Each row gives one of 7 crystals that contain selenium. The columns hold the band gap and effective electron mass, as calculated with r2SCAN+D4 in VASP 6.6.1. The geometries used here come from an earlier relaxation with r2SCAN.

```
crystal              band gap (eV)  electron mass (mₑ)
Mg5Te3Se2 (Cm)                2.83                0.21
MgZnSe2 (R3m)                 2.24                0.16
Mg3Zn2CdSe6 (P3m1)            1.85                0.16
Zn5Te3Se2 (Cm)                1.59                0.12
Al2GaCd3As3Se3 (Cm)           1.31                0.10
ZnCd3Se4 (P2_1)               1.21                0.10
Cd5Te3Se2 (Cm)                0.96                0.09
```

Where the band gap is larger, the effective electron mass is mostly larger too. Averaged over the 3 crystals that contain magnesium, the effective electron mass is 0.18 mₑ. Averaged over all others, it is 0.10 mₑ.